Results for point defects in crystals that contain germanium: maximum shift of a host atom and defect formation energy

I've put the maximum shift of a host atom and defect formation energy of 11 point defects in crystals that contain germanium into the table below. The figures come from r2SCAN calculations run in the unnamed plane-wave code.

```
crystal    crystal structure                               defect  max. shift of a host atom (Å)  defect formation energy (eV)
Si4GeC3                P-4m2  Si-on-Ge antisite, cell of 32 atoms                            0.0                         −0.27
Ir4SiGe3                  R3  Ge-on-Si antisite, cell of 32 atoms                            0.1                          0.76
SiGeSn2O8                 P2  Sn-on-Ge antisite, cell of 48 atoms                            0.2                          0.53
TiSiGe                  C2/c  Ge-on-Ti antisite, cell of 36 atoms                            0.2                          4.77
Ti5Ge3N             P6_3/mcm   N-on-Ge antisite, cell of 36 atoms                            0.3                          1.27
Si5GeSnC                  Cm   Ge-on-C antisite, cell of 32 atoms                            0.4                         −1.46
CsGeI3                   R3m          I vacancy, cell of 44 atoms                            0.4                          2.46
GeSiC2                  P3m1     H interstitial, cell of 37 atoms                            0.4                          3.27
Si4GeSnC4                 Cm     C interstitial, cell of 31 atoms                            0.4                          3.07
SiGeSn                  P3m1     O interstitial, cell of 25 atoms                            0.5                         −2.07
Si2GeSnC2              I-4m2     H interstitial, cell of 31 atoms                            0.7                          0.29
```

The defect formation energy does not follow the maximum shift of a host atom in any clear way in this set. The Ge-on-Ti antisite in TiSiGe has the highest defect formation energy in the table, at 4.77 eV, and the O interstitial in SiGeSn the lowest, at −2.07 eV. Split the table into the 5 crystals that contain tin and the rest, and the mean defect formation energy is 0.07 eV in the first group and 2.04 eV in the second. The defects are all neutral, and their energies refer to atoms exchanged with the pure elements.